# Computed surface energy, ionisation energy and electron affinity across films with (001) faces

Calculations with GPAW at the PBEsol level have now been completed for 11 films with (001) faces, and the table gives their surface energy, ionisation energy and electron affinity.

```
crystal       crystal structure    film  surface energy (J/m²)  ionisation energy (eV)  electron affinity (eV)
LiMgN(001)                 Pnma   7.5 Å                   2.05                   2.787                   2.619
BaH2(001)                  Pnma  15.5 Å                   0.51                   3.656                   1.181
SrO(001)              rock salt  12.8 Å                   0.58                   3.661                   1.072
Na2S(001)                  Pnma  16.6 Å                   0.41                   3.939                   2.011
CdS2(001)                  Pa-3   9.4 Å                   0.33                   4.960                   3.963
AgAsO2(001)                  C2  12.6 Å                   0.33                   5.169                   2.947
InSe(001)                  Pnnm   4.1 Å                   0.15                   5.381                   4.205
LaBiO4(001)                C2/c   8.3 Å                   0.97                   5.806                   5.061
K4NaCl5(001)               I4/m   9.2 Å                   0.13                   6.260                   1.284
SnO2(001)                rutile   8.0 Å                   2.09                   6.472                   5.859
GeSnO4(001)              P2_1/c   9.8 Å                   1.49                   7.561                   6.705
```

For electron affinity, the range runs from 1.072 eV for SrO(001) up to 6.705 eV for GeSnO4(001). Crystals with a higher ionisation energy mostly have a larger electron affinity as well, though not in every case. The trend does not hold for K4NaCl5(001) and CdS2(001). Although K4NaCl5(001) has the higher ionisation energy (6.260 eV against 4.960 eV), its electron affinity is smaller: 1.284 eV against 3.963 eV.